Crystals of space group P2: density, minimum direct gap and mean nearest-neighbour distance

Each of the 6 crystals of space group P2 in this table has its density, minimum direct gap and mean nearest-neighbour distance given, calculated with PBEsol in VASP 6.6.1. A calculation of this kind does not settle whether each crystal can be made. Several may exist only on paper.

```
crystal    density (g/cm³)  minimum direct gap (eV)  mean nearest-neighbour distance (Å)
InCuW2O8              8.07                     0.68                               1.9020
AuSbTe2O8             6.51                     0.74                               1.9630
MgCdMo2O8             5.42                     2.41                               1.8748
TaAl2SbO8             6.68                     3.18                               1.9014
Li6NbAsO8             3.95                     3.44                               1.9264
SiCO4                 3.00                     6.45                               1.4451
```

The minimum direct gap ranges from 0.68 eV for InCuW2O8 up to 6.45 eV for SiCO4. Crystals with a higher density mostly have a smaller minimum direct gap. AuSbTe2O8 and TaAl2SbO8 are one counterexample. The density of TaAl2SbO8 (6.68 g/cm³) is higher than that of AuSbTe2O8 (6.51 g/cm³), but the minimum direct gap of TaAl2SbO8 (3.18 eV) is larger than that of AuSbTe2O8 (0.74 eV).